Calculated maximum zone-centre phonon frequency without LO shift and effective electron mass of crystals of three elements

The following table presents calculated values of the maximum zone-centre phonon frequency without LO shift and effective electron mass for 8 crystals of three elements. The calculations were performed in Quantum ESPRESSO 7.5 with PBE.

```
crystal,structure,"max. phonon at Γ, no LO shift (cm⁻¹)",electron mass (mₑ)
Zr3Si5C8,P3m1,861,0.871
YInN2,P4/nmm,578,0.286
NaCoO2,R-3m,561,1.157
SrZn2N2,P-3m1,437,0.080
KCaF3,cubic perovskite,397,0.567
CdPbF4,P4/mmm,352,0.497
TaFeSb,half-Heusler,268,0.351
CsAgF2,P4/mmm,256,0.460
```

There is no evident relation in this table between the maximum zone-centre phonon frequency without LO shift of a crystal and its effective electron mass. The effective electron mass ranges from 0.080 mₑ for SrZn2N2 to 1.157 mₑ for NaCoO2.